I ran vdW-DF calculations in SIESTA 5.4.2 for 7 crystals that contain indium, and the table collects the resulting mean nearest-neighbour distance and minimum direct gap. Unlike the other values, the mean atomic mass comes straight from the chemical formula.

| crystal | structure | mean nearest-neighbour distance (Å) | mean atomic mass (u) | minimum direct gap (eV) |
|---|---|---|---|---|
| GaInP2 | P3m1 | 2.500 | 61.62 | 0.32 |
| AlGaIn2P4 | Fmm2 | 2.470 | 56.28 | 1.03 |
| YScIn2N4 | Fmmm | 2.347 | 52.44 | 1.09 |
| AlGaIn2N4 | Fmm2 | 2.012 | 47.80 | 0.74 |
| Sc4In3N7 | R3m | 2.313 | 44.45 | 1.36 |
| Sc3AlInN5 | Cm | 2.196 | 34.67 | 1.70 |
| Al3InO6 | R3 | 1.927 | 29.18 | 3.37 |

As a rule of thumb, the mean atomic mass and the minimum direct gap pull in opposite directions here: where the mean atomic mass is higher, the minimum direct gap tends to be smaller. The tendency does not hold for AlGaIn2P4 compared with AlGaIn2N4. Although the mean atomic mass of AlGaIn2P4 is higher (56.28 u against 47.80 u), its minimum direct gap, 1.03 eV, is larger than the 0.74 eV of AlGaIn2N4. Splitting the table in two, I get a mean minimum direct gap of 0.70 eV for the 3 crystals that contain gallium and of 1.88 eV for the rest.